Maximum atomic spin moment and gap between filled and empty levels of point defects in crystals that contain sulfur

For 9 point defects in crystals that contain sulfur, the following table gives the maximum atomic spin moment and gap between filled and empty levels as calculated with HSE06+D3(BJ) in VASP. For the geometry, we relied on structures that had already been relaxed with PBE.

| crystal | crystal structure | defect | max. spin moment of an atom (μB) | gap between filled and empty levels (eV) |
|---|---|---|---|---|
| AlGaS3 | C2/m | S-on-Al antisite, cell of 30 atoms | 0.3 | 1.1 |
| SnS2 | – | As-doped, sheet, cell of 36 atoms | 0.2 | 0.5 |
| Ga2CS | P3m1 | Ga vacancy (4-fold site), +2% biaxial strain in the (0001) plane, cell of 35 atoms | 0.6 | 0.4 |
| AlInS3 | R-3 | 12.5% Cd | 0.1 | 0.3 |
| NaBiS2 | R-3m | Na vacancy, cell of 27 atoms | 0.0 | 0.2 |
| CdSbS2Cl | Pnma | 25% Se | 0.5 | 0.0 |
| GaS | – | I-doped, sheet, cell of 36 atoms | 0.1 | 0.0 |
| Li8S3O | Pm-3m | As-doped, cell of 48 atoms | 0.3 | 0.0 |
| Mg3Se2S | P3m1 | Sb-doped, cell of 24 atoms | 0.3 | 0.0 |

No crystal here goes above the maximum atomic spin moment of the Ga vacancy in Ga2CS, which is 0.6 μB, or below that of the Na vacancy in NaBiS2, which is 0.0 μB. We looked for a connection between the maximum atomic spin moment and the gap between filled and empty levels in these data, but there is no clear one.